Band gap, density and mean nearest-neighbour distance of crystals of space group Pmm2 that contain nitrogen

For 8 crystals of space group Pmm2 that contain nitrogen, the band gap, density and mean nearest-neighbour distance were calculated at the PBE+D3(BJ) level using VASP 6.6.1. The results are collected in the following table. As a rule, PBE+D3(BJ) underestimates band gaps compared with measurement.

```
crystal,band gap (eV),density (g/cm³),mean nearest-neighbour distance (Å)
B2AsN,0.00,3.6,1.582
Al2B3As3N8,0.00,3.8,1.629
Al2B2AsPN2,0.00,3.0,1.836
AlGaB2As2N2,0.00,4.0,1.882
Ti2BrN2Cl,0.58,3.8,2.174
ZrSnN2Cl2,1.51,4.4,2.279
Hf2BrN2Cl,2.15,6.9,2.302
Zr2BrN2Cl,1.83,4.4,2.321
```

The band gap and the mean nearest-neighbour distance tend to rise together: where the band gap is larger, the mean nearest-neighbour distance is usually larger too. An exception: Hf2BrN2Cl has a larger band gap than Zr2BrN2Cl (2.15 eV and 1.83 eV), but the mean nearest-neighbour distance of Hf2BrN2Cl, 2.302 Å, is smaller than that of Zr2BrN2Cl, 2.321 Å. Consider Ti2BrN2Cl 0.58 eV, Zr2BrN2Cl 1.83 eV, Hf2BrN2Cl 2.15 eV. Only one element is exchanged, each time for the next one down the group, and the band gap rises every time. For the 4 entries that contain chlorine, the band gap averages 1.52 eV. For all other entries it averages 0.00 eV.